## Maximum atomic spin moment and gap between filled and empty levels in silicon-doped crystals, calculated values

Calculated data: maximum atomic spin moment and gap between filled and empty levels of 15 silicon-doped crystals. Method: PBE. Program: VASP.

| crystal | crystal structure | defect | max. spin moment of an atom (μB) | gap between filled and empty levels (eV) |
|---|---|---|---|---|
| KAs4ClO6 | P6/mmm | Si-doped, cell of 36 atoms | 0.26 | 1.60 |
| ScAlO3 | R3c | Si-doped, cell of 40 atoms | 0.16 | 0.00 |
| Mg2As2O7 | C2/m | Si-doped, cell of 33 atoms | 0.35 | 0.24 |
| InAlN2 | Cm | Si-doped, cell of 36 atoms | 0.20 | 0.00 |
| Sr2ZnP2 | Ibam | Si-doped, cell of 30 atoms | 0.15 | 0.00 |
| CaAs2O6 | P-31m | Si-doped, cell of 27 atoms | 0.11 | 0.00 |
| AlN | wurtzite | Si-doped, cell of 36 atoms | 0.21 | 0.00 |
| CsPH2O4 | P2_1/m | Si-doped, cell of 32 atoms | 0.15 | 0.00 |
| Zr3Hf3N4O6 | Cm | Si-doped, cell of 32 atoms | 0.12 | 0.00 |
| RbNa2BO3 | Pmmn | Si-doped, cell of 28 atoms | 0.14 | 0.81 |
| Ti4Bi2O11 | C2/m | Si-doped, cell of 34 atoms | 0.27 | 0.85 |
| Ag3SbS3 | R3c | Si-doped, cell of 28 atoms | 0.22 | 0.33 |
| NaGe2N3 | Cmc2_1 | Si-doped, cell of 36 atoms | 0.23 | 0.84 |
| Mg2PBr | R3m | Si-doped, cell of 28 atoms | 0.16 | 0.00 |
| CsBe2BO3F2 | R32 | Si-doped, cell of 36 atoms | 0.24 | 1.74 |

The largest maximum atomic spin moment is that of Si-doped Mg2As2O7, at 0.35 μB. The smallest maximum atomic spin moment is that of Si-doped CaAs2O6, at 0.11 μB. Maximum atomic spin moment and gap between filled and empty levels tend to rise together. Where the maximum atomic spin moment is larger, the gap between filled and empty levels is mostly larger. Compare Si-doped AlN with Si-doped RbNa2BO3. Si-doped AlN has the larger maximum atomic spin moment (0.21 μB against 0.14 μB), but its gap between filled and empty levels is smaller (0.00 eV against 0.81 eV).